You'll find 9 crystals of space group P4/mmm that contain sulfur listed below together with their band gap, lattice parameter a and density, each calculated with r2SCAN+rVV10 using VASP.

| crystal | band gap (eV) | a (Å) | density (g/cm³) |
|---|---|---|---|
| GaCuS2 | 0.00 | 3.5456 | 5.3 |
| Ca2SO | 2.72 | 3.7626 | 2.8 |
| Ge2SeS | 0.00 | 3.8857 | 5.1 |
| SrMgS2 | 2.25 | 4.0275 | 3.2 |
| NaBiS2 | 0.00 | 4.0409 | 5.5 |
| YPbPS | 0.00 | 4.0858 | 6.1 |
| Sn2SeS | 0.00 | 4.1623 | 5.7 |
| Pb2SeS | 0.44 | 4.2694 | 7.9 |
| Pb4Se3S | 0.52 | 4.3108 | 8.0 |

If you compare two crystals, the one with the larger lattice parameter a usually has the higher density as well. The trend breaks down for SrMgS2 and GaCuS2. Although SrMgS2 has the larger lattice parameter a of the two (4.0275 Å and 3.5456 Å), its density is lower than that of GaCuS2 (3.2 g/cm³ and 5.3 g/cm³).